All entries in the table below, the band gap, elastic constant C11, elastic constant C12 and shear modulus of 6 crystals that contain phosphorus, are results of calculations with LDA performed in VASP 6.6.1.

| crystal | structure | band gap (eV) | C11 (GPa) | C12 (GPa) | shear modulus (GPa) |
|---|---|---|---|---|---|
| InP | R-3m | 0.5 | 112 | 42 | 33.13 |
| LiZnP | half-Heusler | 1.1 | 145 | 43 | 59.07 |
| MgBe2P2 | P-3m1 | 0.5 | 210 | 49 | 62.55 |
| AlB3As2P2 | R3m | 0.2 | 266 | 55 | 95.56 |
| AlP | NiAs type | 0.0 | 182 | 74 | 51.16 |
| Al2PN | P-4m2 | 0.0 | 203 | 83 | 60.95 |

- As a rule, crystals with a larger band gap tend to have a lower elastic constant C12, though the tendency is not strict.
- Compare LiZnP with InP. Although LiZnP has the larger band gap (1.1 eV versus 0.5 eV), its elastic constant C12 of 43 GPa is higher than that of InP, which is 42 GPa.
- The 3 crystals that contain aluminium have a mean band gap of 0.1 eV, the others one of 0.7 eV.